**Calculated distance to the site's neighbours and change in volume per atom of point defects in crystals that contain titanium**

For 13 point defects in crystals that contain titanium, the table gives the distance to the site's neighbours and change in volume per atom as we calculate them with rSCAN, using VASP 6.6.1.

| crystal | crystal structure | defect | mean distance to neighbours (Å) | change in volume (%) |
|---|---|---|---|---|
| TiTaSi4 | P2_1/m | 6.25% Bi | 2.776 | 4.9 |
| TiO2 | rutile | 12.5% In, +1.2% biaxial strain in the (001) plane | 2.126 | 2.0 |
| TiMoN2 | P-6m2 | 25% Nb | 2.197 | 1.4 |
| Ti6C5N | P-3m1 | 16.7% Hf | 2.255 | 3.9 |
| Hf3TiN4 | R-3m | 25% C | 2.256 | 2.2 |
| Zr2Hf2TiN5 | R-3m | 20% B | 2.330 | 4.1 |
| Ti2AlCu | Cmmm | 25% Zr | 2.824 | 5.4 |
| Hf3TiCN3 | P4mm | 8.33% Nb | 2.251 | -0.5 |
| Ti3GeC2 | P6_3/mmc | 25% B | 2.195 | 2.3 |
| Hf4TiN5 | R-3m | 20% C | 2.207 | 1.5 |
| TiTaNbN3 | P-6m2 | 25% Bi | 2.804 | 7.6 |
| ZrTiVN3 | P3m1 | 16.7% Cl | 2.701 | 11.3 |
| ZrHf2Ti2N5 | I4/mmm | 20% O | 2.248 | -0.1 |

The change in volume per atom tends to rise with the distance to the site's neighbours: where the distance to the site's neighbours is larger, the change in volume per atom is mostly larger too. The tendency does not hold for Hf3TiCN3 with 8.33% Nb and TiO2 with 12.5% In. Although Hf3TiCN3 with 8.33% Nb has the larger distance to the site's neighbours of the two, 2.251 Å against 2.126 Å, its change in volume per atom of -0.5 % is smaller than the 2.0 % of TiO2 with 12.5% In.

Likewise, ZrHf2Ti2N5 with 20% O shows the larger distance to the site's neighbours (2.248 Å, compared with 2.195 Å for Ti3GeC2 with 25% B), while its change in volume per atom is smaller: -0.1 % against 2.3 % for Ti3GeC2 with 25% B. Of all entries, Ti2AlCu with 25% Zr shows the largest distance to the site's neighbours (2.824 Å) and TiO2 with 12.5% In the smallest distance to the site's neighbours (2.126 Å).